## Onset of strong absorption and maximum zone-centre phonon frequency without LO shift of crystals that contain arsenic

The following table gives calculated onset of strong absorption and maximum zone-centre phonon frequency without LO shift for 10 crystals that contain arsenic. The calculations used PBEsol and were carried out with VASP.

```
crystal             onset of absorption above 10 per μm (eV)  max. phonon at Γ, no LO shift (cm⁻¹)
BaHfAs2O8 (P-3m1)                                        4.9                                   987
B2AsP (P-4m2)                                            3.4                                   756
BAs (zinc blende)                                        3.3                                   691
CuSiAsS (R3m)                                            1.6                                   549
CsMg4AsN2 (P4/mmm)                                       2.3                                   479
MgSiAs2 (I-42d)                                          2.2                                   389
CdSiAs2 (I-42d)                                          1.7                                   381
AlAs (wurtzite)                                          2.8                                   357
ScAg2AsS4 (P2/m)                                         1.3                                   296
GaAs (wurtzite)                                          2.0                                   264
```

Values of the onset of strong absorption lie between 1.3 eV, for ScAg2AsS4, and 4.9 eV, for BaHfAs2O8. Crystals with a higher onset of strong absorption tend to have a higher maximum zone-centre phonon frequency without LO shift as well, although the relation is not strict. One case that departs from this is AlAs, whose onset of strong absorption of 2.8 eV exceeds the 1.6 eV of CuSiAsS, while its maximum zone-centre phonon frequency without LO shift of 357 cm⁻¹ is lower than the 549 cm⁻¹ of CuSiAsS.